**Table of bulk modulus and elastic constant C44 for crystals that contain vanadium**

The following table contains the bulk modulus and elastic constant C44 of 7 crystals that contain vanadium. None of the values are measured. They were obtained from calculations with PET-OMAD-S in UPET.

```
crystal	structure	bulk modulus (GPa)	C44 (GPa)
Ta2VN3	P-6m2	315	193.64
VAs	NiAs type	146	182.18
Mg2VGaP4	I-4	68	17.68
VInCd2As4	I-4	60	14.99
VCoSi	half-Heusler	196	103.36
Ta3NbV2N6	P321	294	189.09
VSi5C6	P-4m2	210	127.72
```

Among the crystals in the table, Ta2VN3 has the highest bulk modulus, at 315 GPa, and VInCd2As4 the lowest, at 60 GPa. In general, the bulk modulus is higher where the elastic constant C44 is higher, with some exceptions. Not every pair follows this rule. With 182.18 GPa against 103.36 GPa, VAs has a higher elastic constant C44 than VCoSi, but its bulk modulus is lower: 146 GPa compared with 196 GPa.